Listed here are outward shift of the neighbours, defect formation energy and maximum shift of a host atom for 16 point defects in crystals that contain silver. The values were obtained from calculations with PBEsol in VASP 6.6.1.

| crystal | crystal structure | defect | mean outward shift of neighbours (Å) | defect formation energy (eV) | max. shift of a host atom (Å) |
|---|---|---|---|---|---|
| SrAg4SbAs | R3m | Sr vacancy, cell of 27 atoms | -0.02 | 3.30 | 0.148 |
| InAgSe2 | I-42d | In vacancy, cell of 31 atoms | -0.22 | 3.29 | 0.227 |
| AlAgTeSe | I2_12_12_1 | Al-on-Te antisite, cell of 32 atoms | -0.06 | 2.93 | 0.216 |
| Ag3AsS3 | R3c | Ag-on-As antisite, cell of 28 atoms | 0.05 | 1.58 | 0.431 |
| AgPS3 | C2/m | S-on-Ag antisite, cell of 30 atoms | 0.15 | 1.20 | 0.560 |
| Al5Ag2 | R-3m | Al vacancy (site 2 of 3), cell of 27 atoms | -0.03 | 0.71 | 0.088 |
| Cu7AgO4 | P2/m | Cu vacancy (site 2 of 4), cell of 23 atoms | -0.13 | 0.67 | 0.161 |
| SrAgAs | P6_3/mmc | As-on-Ag antisite, cell of 24 atoms | 0.11 | 0.64 | 0.109 |
| CaAg | Cmcm | Ag-on-Ca antisite, cell of 24 atoms | -0.14 | 0.62 | 0.177 |
| AgSbTe2 | R-3m | Te-on-Ag antisite, cell of 28 atoms | 0.16 | 0.59 | 0.193 |
| InAg3 | Cu3Au type | Ag vacancy, cell of 31 atoms | -0.04 | 0.59 | 0.100 |
| MgAg3 | I4/mmm | Mg-on-Ag antisite (site 1 of 2), cell of 32 atoms | 0.02 | 0.57 | 0.095 |
| AlAg | WC type | Ag vacancy, +0.8% biaxial strain in the (0001) plane, cell of 35 atoms | -0.06 | 0.52 | 0.089 |
| AgBr | rock salt | Ag vacancy, cell of 31 atoms | 0.07 | 0.06 | 0.073 |
| Al5Ag3 | Amm2 | Al-on-Ag antisite (next to 4 Ag and 8 Al), cell of 32 atoms | 0.00 | 0.03 | 0.044 |
| Al6Ag | C2/m | Ag-on-Al antisite (next to 3 Ag and 9 Al), cell of 28 atoms | 0.00 | -0.19 | 0.065 |

The maximum shift of a host atom ranges from 0.044 Å for the Al-on-Ag antisite in Al5Ag3 to 0.560 Å for the S-on-Ag antisite in AgPS3. Crystals with a larger maximum shift of a host atom mostly have a higher defect formation energy as well. An exception is seen for the Te-on-Ag antisite in AgSbTe2 and the Al vacancy in Al5Ag2: the Te-on-Ag antisite in AgSbTe2 has the larger maximum shift of a host atom of the two (0.193 Å against 0.088 Å), yet its defect formation energy is lower (0.59 eV against 0.71 eV). Defect energies are given for neutral defects, with atoms exchanged with the pure elements.